Results for crystals of space group P-3m1: elastic constant C12, maximum zone-centre phonon frequency without LO shift, transverse speed of sound and density

The table below lists the elastic constant C12, maximum zone-centre phonon frequency without LO shift, transverse speed of sound and density of 12 crystals of space group P-3m1. I calculated all values with PET-OMAD-S in UPET 0.3.1.

| crystal | C12 (GPa) | max. phonon at Γ, no LO shift (cm⁻¹) | transverse speed of sound (km/s) | density (g/cm³) |
|---|---|---|---|---|
| InCu2Au | 99 | 209.6 | 1.4 | 11.605 |
| Pb3Te2S | 24 | 163.3 | 1.5 | 8.192 |
| Lu2ScIn9 | 48 | 168.6 | 1.6 | 8.658 |
| AgPt | 147 | 184.8 | 1.9 | 16.066 |
| NiCuSb2 | 71 | 232.1 | 2.2 | 8.484 |
| Y3Mg2Zn | 30 | 238.9 | 2.4 | 4.246 |
| CaMg2Sb2 | 27 | 240.2 | 2.6 | 3.985 |
| Ta2NbC3 | 180 | 681.6 | 3.5 | 12.378 |
| Zr2VN3 | 156 | 570.8 | 4.1 | 7.162 |
| YScInN3 | 102 | 601.0 | 4.1 | 6.368 |
| TaMo3N4 | 208 | 614.1 | 4.3 | 10.893 |
| SrAl2C2 | 51 | 542.9 | 4.9 | 3.944 |

In most cases, the crystal with the higher transverse speed of sound also has the higher maximum zone-centre phonon frequency without LO shift. The tendency does not hold for SrAl2C2 and Ta2NbC3: although the transverse speed of sound of SrAl2C2 (4.9 km/s) is higher than that of Ta2NbC3 (3.5 km/s), the maximum zone-centre phonon frequency without LO shift of SrAl2C2 (542.9 cm⁻¹) is lower than that of Ta2NbC3 (681.6 cm⁻¹). Averaged over the 3 crystals that contain nitrogen, the maximum zone-centre phonon frequency without LO shift is 595.3 cm⁻¹. The remaining crystals average 295.8 cm⁻¹.